Below, 8 sheets that contain cadmium are compared by their ionisation energy and minimum direct gap, each calculated with LDA as implemented in VASP 6.6.1.

```
crystal                            form  ionisation energy (eV)  minimum direct gap (eV)
ZnCd3F8                    single layer                   8.772                      3.7
CdCl2           turned 180°, Cl over Cd                   7.986                      3.7
ZnCd3Cl8                   single layer                   7.908                      4.0
CdBr2     parallel, Br over a deeper Br                   7.245                      3.0
ZnCd3Br8                   single layer                   7.185                      3.3
CdI2                           4 layers                   6.311                      2.3
ZnCd3I8                    single layer                   6.255                      2.2
CdSe                       single layer                   5.193                      1.5
```

There is a general trend for the minimum direct gap to be larger where the ionisation energy is higher. ZnCd3F8 does not fit this tendency: its ionisation energy is higher than that of ZnCd3Cl8 (8.772 eV against 7.908 eV), yet its minimum direct gap is smaller (3.7 eV against 4.0 eV). The largest minimum direct gap in the table belongs to ZnCd3Cl8 (4.0 eV), and the smallest to CdSe (1.5 eV).